The table lists the outward shift of the neighbours, maximum gap near the Fermi level and maximum shift of a host atom of 8 aluminium vacancies, calculated with r2SCAN in VASP.

| crystal | crystal structure | defect | mean outward shift of neighbours (Å) | max. gap near the Fermi level (eV) | max. shift of a host atom (Å) |
|---|---|---|---|---|---|
| Al3AsP2 | P3m1 | Al vacancy (next to 3 As and 1 P), cell of 23 atoms | -0.1 | 1.155 | 0.1 |
| Al3SbAs2 | P3m1 | Al vacancy (next to 4 As), cell of 23 atoms | -0.1 | 1.216 | 0.1 |
| AlGaAg2Te4 | I-4 | Al vacancy, cell of 31 atoms | -0.2 | 1.138 | 0.2 |
| Al2BP3 | P3m1 | Al vacancy (site 1 of 2), cell of 23 atoms | -0.1 | 0.948 | 0.2 |
| ZnAl4CdO8 | F-43m | Al vacancy, cell of 27 atoms | 0.2 | 2.986 | 0.3 |
| Al2In2AsP3 | R3m | Al vacancy (next to 3 As and 1 P), cell of 31 atoms | 0.0 | 0.838 | 0.3 |
| ScAl2InN4 | P3m1 | Al vacancy (site 2 of 2), cell of 31 atoms | 0.3 | 0.556 | 0.4 |
| GaAlP2 | R3m | Al vacancy, cell of 27 atoms | 0.0 | 0.652 | 0.5 |

Crystals with a larger maximum gap near the Fermi level tend to have a smaller maximum shift of a host atom. One counterexample is the Al vacancy in ZnAl4CdO8, whose maximum gap near the Fermi level of 2.986 eV is larger than that of the Al vacancy in Al3AsP2 (1.155 eV), although its maximum shift of a host atom, 0.3 Å, is larger than the 0.1 Å of the Al vacancy in Al3AsP2. The largest maximum gap near the Fermi level in the table belongs to the Al vacancy in ZnAl4CdO8 (2.986 eV), the smallest to the Al vacancy in ScAl2InN4 (0.556 eV).